Data for crystals of space group P-4m2: effective electron mass, density and minimum direct gap

This table holds calculated effective electron mass, density and minimum direct gap for 9 crystals of space group P-4m2. I ran the calculations in VASP at the r2SCAN level.

| crystal | electron mass (mₑ) | density (g/cm³) | minimum direct gap (eV) |
|---|---|---|---|
| YCuS2 | 0.315 | 3.9 | 1.94 |
| Be4Te3Se | 0.368 | 4.9 | 2.30 |
| Al2GaInSb4 | 0.130 | 4.9 | 0.84 |
| AlGa2InAs4 | 0.061 | 5.0 | 0.87 |
| Al2Ga3InN6 | 0.232 | 5.5 | 1.89 |
| Zr3HfO8 | 0.901 | 7.2 | 4.69 |
| Nb2Co2SiGe | 0.254 | 7.5 | 1.54 |
| LaTaO4 | 0.849 | 8.5 | 3.05 |
| ZrHf3O8 | 1.068 | 9.5 | 4.96 |

Of the crystals listed, ZrHf3O8 has the largest minimum direct gap (4.96 eV) and Al2GaInSb4 the smallest minimum direct gap (0.84 eV). Crystals with a larger effective electron mass mostly have a larger minimum direct gap as well. I note Al2GaInSb4 and AlGa2InAs4 as one departure from the rule. The effective electron mass of Al2GaInSb4 (0.130 mₑ) is larger than that of AlGa2InAs4 (0.061 mₑ), and still its minimum direct gap, 0.84 eV, is smaller than 0.87 eV. A mean minimum direct gap of 4.23 eV is found for the 3 crystals that contain oxygen, against 1.56 eV for the remaining ones.